**Table of band gap and surface energy for films that contain lutetium**

Calculations with r2SCAN in VASP gave band gap and surface energy for 13 films that contain lutetium. The table collects the results.

| crystal | crystal structure | film | band gap (eV) | surface energy (J/m²) |
|---|---|---|---|---|
| LuOF(0001) | R-3m | 12.4 Å | 5.06 | 1.20 |
| La3LuO6(010) | Cm | 3.8 Å | 3.21 | 0.92 |
| LuYO3(11-20) | P3m1 | 7.3 Å | 3.12 | 1.63 |
| Lu4S5O(100) | C2 | 19.6 Å | 2.90 | 0.72 |
| CsLuS2(11-20) | R-3m | 8.1 Å | 2.87 | 0.53 |
| NaLuS2(11-20) | R-3m | 5.8 Å | 2.18 | 1.08 |
| LuAgSe2(001) | P2_12_12_1 | 13.4 Å | 1.70 | 0.52 |
| LuB2(11-20) | P6/mmm | 8.0 Å | 0.00 | 2.61 |
| Lu2InPd2(100) | P4/mbm | 11.4 Å | 0.00 | 1.41 |
| Lu2Pd2Pb(100) | P4/mbm | 7.7 Å | 0.00 | 1.25 |
| Ba2LuCu3O6(101) | P4/mmm | 7.2 Å | 0.00 | 0.98 |
| LuBi(001) | rock salt | 9.2 Å | 0.00 | 0.56 |
| Lu4Zn2CuIr(10-10) | R-3m | 6.9 Å | 0.00 | 1.48 |

No clear link between the band gap and the surface energy appears in these data. Crystals that contain oxygen number 5. Their band gap averages 2.86 eV. The rest average 0.84 eV.